## Computed band gaps of crystals of two elements

Below are the band gaps of 6 crystals of two elements. None of these numbers are measured. They come from PBE0@PBE calculations done in GPAW. Before these calculations, the structures had been relaxed with a different method, r2SCAN+rVV10. The mean atomic mass is listed for reference. It is fixed by the formula rather than computed.

```
crystal  structure  mean atomic mass (u)  band gap (eV)
B2O3          R-3c                    14          7.438
MoO3          Pnma                    36          4.245
GeH          P-3m1                    37          2.333
SnO         Pmn2_1                    67          2.743
CdI2     CdI2 type                   122          3.927
WTe2      P6_3/mmc                   146          1.878
```

- At the top end of the band gap column sits B2O3 with 7.438 eV. At the bottom end sits WTe2 with 1.878 eV.
- On the whole, the band gap goes down as the mean atomic mass goes up: where the mean atomic mass is higher, the band gap is usually smaller.
- CdI2 goes against this. Its mean atomic mass is higher than that of GeH (122 u against 37 u), yet its band gap is larger (3.927 eV against 2.333 eV).
- Among the crystals, 3 contain oxygen. Their average band gap is 4.809 eV, against 2.713 eV for the rest of the table.